# Minimum direct gap, effective hole mass and volume per atom for a set of crystals of three elements

The table below lists the minimum direct gap, effective hole mass and volume per atom of 13 crystals of three elements, calculated with PBEsol in VASP 6.6.1.

```
crystal	structure	minimum direct gap (eV)	hole mass (mₑ)	volume per atom (Å³)
Rb3BrO	Pm-3m	0.4	0.9	32.4
HgPb2S3	P3m1	0.4	0.8	30.8
Cd6SeS5	Cm	0.9	0.3	25.4
HgPb3S4	R-3m	0.5	0.5	24.3
ZrRuTe	half-Heusler	1.2	0.7	20.3
AgSbO2	C2/m	1.7	1.0	16.7
TlPO3	P-42_1c	3.4	1.3	15.9
Ag3SbO3	R3c	1.9	1.2	14.4
Sc5Al2N7	I-4m2	2.1	5.7	13.1
Sc5GaN6	Amm2	1.5	0.4	12.8
YAlO3	P3m1	3.1	1.3	11.8
MgCrO4	I4_1/amd	2.0	3.5	11.2
Hf2SnO6	P-3m1	3.1	1.0	10.7
```

In most cases, a crystal with a larger volume per atom has a smaller minimum direct gap. Comparing TlPO3 with MgCrO4 gives a counterexample. The volume per atom is larger for TlPO3 (15.9 Å³ against 11.2 Å³), while the minimum direct gap is larger (3.4 eV against 2.0 eV).

Likewise, Ag3SbO3 does not follow the tendency when set beside Sc5GaN6. Its volume per atom is larger (14.4 Å³ against 12.8 Å³ for Sc5GaN6), and yet its minimum direct gap (1.9 eV) is larger than that of Sc5GaN6 (1.5 eV). Of the crystals in the table, 3 contain sulfur. Their mean minimum direct gap is 0.6 eV, while that of the other crystals is 2.0 eV.